Collected below are 10 crystals of space group P4mm and their elastic constant C11 and minimum optical phonon frequency, each value the result of a PET-OMat-S calculation in UPET 0.3.1.

```
crystal      C11 (GPa)  min. optical phonon at Γ (cm⁻¹)
Sr2GaAsN4        143.3                             91.7
Al3CuPd3Pt       157.1                             63.6
Al2CuPt          206.2                             85.1
Co3Cu3Pt2        233.7                             89.9
Fe2Co3Ag3        160.4                             89.3
Fe5Co6NiPt2      233.1                             48.0
GaCoCu2          147.7                            146.4
FeCo3Ni3Ge       219.9                            140.2
Ti3Ta3C4N2       501.6                             81.2
MnFe2Ni7Pd2      236.9                            101.7
```

Knowing the elastic constant C11 of a crystal here says little about its minimum optical phonon frequency. Looking at elastic constant C11 alone, Ti3Ta3C4N2 leads with 501.6 GPa, and Sr2GaAsN4 trails with 143.3 GPa. Co3Cu3Pt2 and Fe5Co6NiPt2 have nearly the same elastic constant C11, 233.7 GPa and 233.1 GPa, but clearly different minimum optical phonon frequencies: 89.9 cm⁻¹ and 48.0 cm⁻¹.